### Calculated values: mean nearest-neighbour distance, surface energy, electron affinity and band gap of films with (001) faces

Here are mean nearest-neighbour distance, surface energy, electron affinity and band gap of 6 films with (001) faces. Every number comes from an r2SCAN calculation in the unnamed code.

```
crystal,crystal structure,film,mean nearest-neighbour distance (Å),surface energy (J/m²),electron affinity (eV),band gap (eV)
Zn2CuAs2O8(001),P-1,6.3 Å,1.74,0.352,6.2,1.681
ZnSnO3(001),C2/m,11.8 Å,1.94,0.787,5.8,2.229
HfO2(001),P2_1/c,7.9 Å,1.99,1.603,2.7,4.733
ZnSb(001),Pbca,12.1 Å,2.60,0.362,4.2,0.495
MgTe(001),rock salt,9.0 Å,2.90,0.308,4.2,1.068
NaSb(001),P2_1/c,11.0 Å,3.03,0.226,2.4,1.131
```

Sorting by electron affinity roughly reverses the order by mean nearest-neighbour distance, with a larger electron affinity usually meaning a smaller mean nearest-neighbour distance. The tendency breaks for MgTe(001) and HfO2(001). Although the electron affinity of MgTe(001) (4.2 eV) is larger than that of HfO2(001) (2.7 eV), the mean nearest-neighbour distance of MgTe(001) (2.90 Å) is larger than that of HfO2(001) (1.99 Å). 3 of the crystals contain zinc. Their mean electron affinity is 5.4 eV, compared with 3.1 eV for the rest. The largest electron affinity in the table belongs to Zn2CuAs2O8(001) (6.2 eV), the smallest to NaSb(001) (2.4 eV).